## Calculated electron affinity and minimum direct gap for films that contain aluminium

Using GPAW with LDA, we computed the electron affinity and minimum direct gap of 9 films that contain aluminium. The table gives the values.

| crystal | crystal structure | film | electron affinity (eV) | minimum direct gap (eV) |
|---|---|---|---|---|
| Al3AsP2(100) | Imm2 | 5.8 Å | 5.4 | 0.5 |
| Al2In2As3P(010) | Cm | 6.1 Å | 5.0 | 0.5 |
| Al3GaSbAs3(010) | Cm | 10.2 Å | 4.7 | 0.9 |
| Al3Sb2As(010) | Imm2 | 19.0 Å | 4.5 | 1.0 |
| InAlSb2(11-20) | R3m | 8.9 Å | 4.2 | 1.0 |
| GaAlSb2(11-20) | R3m | 4.3 Å | 4.0 | 1.3 |
| GaAl3As4(010) | Cm | 4.0 Å | 4.0 | 2.0 |
| Al2O3(001) | C2/m | 21.7 Å | 3.8 | 3.0 |
| Sc2AlN3(001) | Cmcm | 4.3 Å | 2.8 | 1.0 |

Crystals with a larger electron affinity mostly had a smaller minimum direct gap, though not in every case. GaAl3As4(010) and Sc2AlN3(001) went against the tendency. The electron affinity was larger for GaAl3As4(010) (4.0 eV) than for Sc2AlN3(001) (2.8 eV), while the minimum direct gap of GaAl3As4(010) (2.0 eV) was larger than that of Sc2AlN3(001) (1.0 eV). The 5 crystals that contain arsenic had a mean electron affinity of 4.7 eV, the others one of 3.7 eV.